We ran PBEsol in VASP 6.6.1 on 8 point defects in crystals that contain nitrogen. What came out is the distance to the site's neighbours and change in volume per atom you see in the table.

```
crystal	crystal structure	defect	mean distance to neighbours (Å)	change in volume (%)
InN	wurtzite	Fe-doped, cell of 36 atoms	1.976	-1.595
Ti2AlN	P6_3/mmc	25% Zn	2.876	-0.239
WN	wurtzite	25% Ti	1.914	0.408
TaNb3N4	Cm	C-doped, cell of 24 atoms	2.216	0.346
YScN2	P4/mmm	O-doped, cell of 32 atoms	2.385	-0.226
ZrNbCN	P3m1	25% O	2.304	0.188
ZrWN2	P-6m2	As-doped, cell of 32 atoms	2.437	4.282
Al3AsPN	P3m1	11.1% Ge	2.401	-0.240
```

Which crystal has the largest distance to the site's neighbours? That's Ti2AlN with 25% Zn, at 2.876 Å. The smallest belongs to WN with 25% Ti, at 1.914 Å. Sort by the change in volume per atom and look at the distance to the site's neighbours. It jumps around. No clear relation.